Crystals of space group Pm: mean nearest-neighbour distance, density and band gap

I computed mean nearest-neighbour distance, density and band gap for 10 crystals of space group Pm with optB88-vdW, using SIESTA. The results are in the table.

```
crystal,mean nearest-neighbour distance (Å),density (g/cm³),band gap (eV)
TaNbO5,1.9368,6.0,1.55
Al2GaInN4,1.9439,5.0,1.66
YGaIn2N4,2.1035,5.9,0.61
Ba2Sc4ZrHfO12,2.1401,5.9,3.35
Ni3PtSi2Ge2,2.3589,8.4,0.00
Ni3Pd2PtSi3,2.3644,9.2,0.00
NiPd3Si3Ge,2.4314,7.4,0.00
Pt3IrSi3Ge,2.4439,12.2,0.00
Sc2NbVSi4,2.5323,4.4,0.00
MgCdHg2Te3S,2.6734,6.1,0.21
```

Crystals with a larger band gap mostly have a smaller mean nearest-neighbour distance. Compare MgCdHg2Te3S and Ni3PtSi2Ge2. The band gap of MgCdHg2Te3S is larger (0.21 eV against 0.00 eV), but its mean nearest-neighbour distance, 2.6734 Å, is larger than that of Ni3PtSi2Ge2, 2.3589 Å. 5 crystals contain silicon. Their band gap averages 0.00 eV, against 1.48 eV for the remaining ones.